### Films with (010) faces that contain nitrogen and their work function and mean nearest-neighbour distance

We look at the work function and mean nearest-neighbour distance of 11 films with (010) faces that contain nitrogen. The numbers are calculated, not measured. The method is r2SCAN, and the program is VASP 6.6.1.

| crystal | crystal structure | film | work function (eV) | mean nearest-neighbour distance (Å) |
|---|---|---|---|---|
| TaNbN2(010) | Pmm2 | 4.4 Å | 4.074 | 2.11 |
| ZrMo2N3(010) | Cmc2_1 | 15.0 Å | 3.938 | 2.15 |
| TiMo3N2(010) | Imm2 | 6.3 Å | 3.803 | 2.06 |
| Hf4CN3(010) | C2/m | 6.4 Å | 3.410 | 2.14 |
| ZrHf3N4(010) | C2/m | 6.4 Å | 3.319 | 2.16 |
| Ti3MoN2(010) | Imm2 | 4.1 Å | 3.301 | 2.01 |
| HfTiCrN3(010) | Imm2 | 8.6 Å | 2.773 | 2.09 |
| HfTiN2(010) | Pmmn | 4.4 Å | 2.691 | 2.13 |
| HfTi4N5(010) | Immm | 6.4 Å | 2.589 | 2.09 |
| Zr2NbCN2(010) | Imm2 | 9.0 Å | 2.588 | 2.18 |
| ScTi2N3(010) | Immm | 6.4 Å | 2.545 | 2.10 |

In this table, knowing the mean nearest-neighbour distance of a crystal tells us little about its work function. The work function is largest for TaNbN2(010) (4.074 eV). It is smallest for ScTi2N3(010) (2.545 eV).